Results for elemental crystals: density of states near the Fermi level and mean nearest-neighbour distance

We calculate the density of states near the Fermi level and mean nearest-neighbour distance of 18 elemental crystals with vdW-DF-C09, using SIESTA 5.4.2, and collect the values in the table below.

| crystal | DOS within 0.2 eV of the Fermi level (states/eV per atom) | mean nearest-neighbour distance (Å) |
|---|---|---|
| Fe (bcc) | 0.9 | 2.422 |
| Co (fcc) | 1.2 | 2.453 |
| Cu (fcc) | 0.3 | 2.518 |
| V (bcc) | 1.7 | 2.571 |
| Ru (bcc) | 2.0 | 2.624 |
| Ir (hcp) | 1.2 | 2.716 |
| Mo (bcc) | 0.6 | 2.718 |
| Pt (fcc) | 1.8 | 2.775 |
| Al (hcp) | 0.4 | 2.825 |
| Ag (fcc) | 0.3 | 2.875 |
| Ag (hcp) | 0.3 | 2.876 |
| Mg (hcp) | 0.4 | 3.169 |
| In (I4/mmm) | 0.4 | 3.221 |
| In (hcp) | 0.5 | 3.312 |
| In (R-3m) | 0.5 | 3.336 |
| Sb (fcc) | 0.7 | 3.373 |
| Tl (hcp) | 0.4 | 3.402 |
| Y (hcp) | 1.9 | 3.478 |

We find no clear link between the mean nearest-neighbour distance and the density of states near the Fermi level in this set. Of all entries, Y reaches the largest mean nearest-neighbour distance (3.478 Å), while Fe shows the smallest (2.422 Å).